**Table of work function, maximum atomic spin moment, density of states near the Fermi level and maximum atomic orbital moment for films that contain iron**

The following table collects the calculated work function, maximum atomic spin moment, density of states near the Fermi level and maximum atomic orbital moment of 7 films that contain iron. The calculations were carried out in VASP at the PBEsol+SOC level. All calculations use structures relaxed beforehand with PBEsol.

\begin{tabular}{lrrrrrr}
\hline
crystal & crystal structure & film & work function (eV) & max. spin moment of an atom (μB) & DOS within 0.2 eV of the Fermi level (states/eV per atom) & max. orbital moment of an atom (μB) \\
\hline
FeCoNi(0001) & – & 12 Å, Fe at the surface & 5.26 & 2.3 & 1.46 & 0.079 \\
Mn2Fe5Si7(110) & – & 14 Å, Mn at the surface & 4.86 & 1.4 & 0.48 & 0.027 \\
FeNi3(311) & Cu3Au type & 4.2 Å & 4.81 & 3.0 & 1.08 & 0.083 \\
Fe2Si(11-20) & P-3m1 & 3.9 Å & 4.80 & 2.0 & 0.88 & 0.043 \\
FeNi(110) & P4/mmm & 8.7 Å & 4.71 & 2.9 & 0.89 & 0.070 \\
AlFe4Si2(001) & – & 10 Å, Si at the surface & 4.48 & 2.0 & 0.59 & 0.053 \\
Al3Fe4(001) & – & 10 Å, Al at the surface & 3.74 & 2.0 & 0.72 & 0.051 \\
\hline
\end{tabular}

- The largest maximum atomic orbital moment in the table belongs to FeNi3(311), with 0.083 μB, and the smallest to Mn2Fe5Si7(110), with 0.027 μB.
- A larger maximum atomic spin moment goes, as a rule, with a larger maximum atomic orbital moment.
- Of FeNi(110) and FeCoNi(0001), it is FeNi(110) that has the larger maximum atomic spin moment (2.9 μB, against 2.3 μB for FeCoNi(0001)). Its maximum atomic orbital moment, however, is smaller: 0.070 μB against 0.079 μB.
- Of the crystals listed, 3 contain nickel. Their mean maximum atomic orbital moment is 0.077 μB, while that of the others is 0.043 μB.